The following data cover 7 crystals of space group Cc. Their density and volume per atom were calculated with SevenNet-l3i5, using SevenNet. The mean atomic mass requires no calculation, being determined by the formula.

| crystal | density (g/cm³) | volume per atom (Å³) | mean atomic mass (u) |
|---|---|---|---|
| BaAsBr | 4.7 | 34.3 | 97.39 |
| Al3GaP4 | 2.7 | 20.8 | 34.32 |
| SiGeP2O | 3.3 | 18.3 | 35.73 |
| ZrSiN2O | 3.4 | 15.7 | 32.66 |
| HfSiN2O | 5.4 | 15.3 | 50.12 |
| TiSiN2O | 2.8 | 14.4 | 23.99 |
| ZrSi2N4 | 4.4 | 11.1 | 29.06 |

The volumes per atom and mean atomic masses broadly rise together: crystals with a larger volume per atom mostly show a higher mean atomic mass. Compare Al3GaP4 with HfSiN2O: the volume per atom is 20.8 Å³ for Al3GaP4 and 15.3 Å³ for HfSiN2O, so larger for Al3GaP4, whereas the mean atomic mass of Al3GaP4, 34.32 u, is lower than that of HfSiN2O, 50.12 u. At 34.3 Å³, the volume per atom of BaAsBr is the largest in the table. The volume per atom of ZrSi2N4, at 11.1 Å³, is the smallest.